### Films with (100) faces and their calculated minimum direct gap and ionisation energy

The following table summarizes the minimum direct gap and ionisation energy calculated for 13 films with (100) faces, where every calculation used HSE06 in the unnamed plane-wave code.

| crystal | crystal structure | film | minimum direct gap (eV) | ionisation energy (eV) |
|---|---|---|---|---|
| Mg2ZnCd2S5(100) | Imm2 | 8.0 Å | 3.3 | 6.744 |
| TaZn2N3(100) | Cmc2_1 | 14.6 Å | 3.7 | 6.180 |
| Mg2Zn2HgSe5(100) | I-4m2 | 8.3 Å | 2.2 | 6.074 |
| CdHg2Se2S(100) | Cmc2_1 | 19.2 Å | 1.2 | 6.074 |
| InAg2BS4(100) | I-4 | 8.3 Å | 2.5 | 5.927 |
| Cd4HgTe4Se(100) | Imm2 | 6.8 Å | 2.0 | 5.739 |
| Al2CuAgTe4(100) | I-42m | 15.2 Å | 1.3 | 5.625 |
| Zn2GeSnAs4(100) | I-4 | 11.5 Å | 1.1 | 5.368 |
| ZnP2(100) | Pna2_1 | 9.2 Å | 2.4 | 5.344 |
| Mg2SbN3(100) | Cmc2_1 | 5.1 Å | 2.4 | 5.321 |
| Ca2PtO4(100) | Pbam | 14.3 Å | 1.7 | 5.202 |
| SrO2(100) | Cmcm | 7.7 Å | 3.9 | 5.081 |
| SrS3(100) | Aea2 | 13.5 Å | 2.2 | 5.056 |

No systematic connection between the ionisation energy and the minimum direct gap is apparent in these data.